# Calculated densities of states near the Fermi level of crystals of space group R-3m

In the table, 14 crystals of space group R-3m are listed together with their densities of states near the Fermi level, obtained from PBE calculations performed in CP2K. The crystal structures used here had previously been relaxed with PBEsol. The mean atomic mass in the table is not a calculated result but follows from the chemical formula.

| crystal | DOS within 0.2 eV of the Fermi level (states/eV per atom) | mean atomic mass (u) |
|---|---|---|
| CaZrPd4Bi2 | 0.258 | 121.9 |
| Zr2SeC | 0.293 | 68.4 |
| Zr4VC5 | 0.302 | 47.6 |
| Zr5CN4 | 0.322 | 52.4 |
| Ta3WC4 | 0.338 | 96.8 |
| Al4Ni3Cu | 0.339 | 43.4 |
| Hf2Ti3N5 | 0.372 | 57.1 |
| Zn4AgPd3 | 0.373 | 86.1 |
| Al4Cd | 0.422 | 44.1 |
| TaSiGe2 | 0.436 | 88.6 |
| Ta2GeC | 0.564 | 111.6 |
| Li2GaNi3 | 0.608 | 43.3 |
| Ta2Re3 | 0.624 | 184.1 |
| Ni2Cu3 | 0.678 | 61.6 |

Of the crystals listed, Ni2Cu3 has the highest density of states near the Fermi level, 0.678 states/eV per atom, and CaZrPd4Bi2 has the lowest density of states near the Fermi level, 0.258 states/eV per atom. Within this set, the mean atomic mass cannot be inferred from the density of states near the Fermi level in any clear way. The 4 crystals that contain zirconium have a mean density of states near the Fermi level of 0.294 states/eV per atom, against 0.475 states/eV per atom for the rest.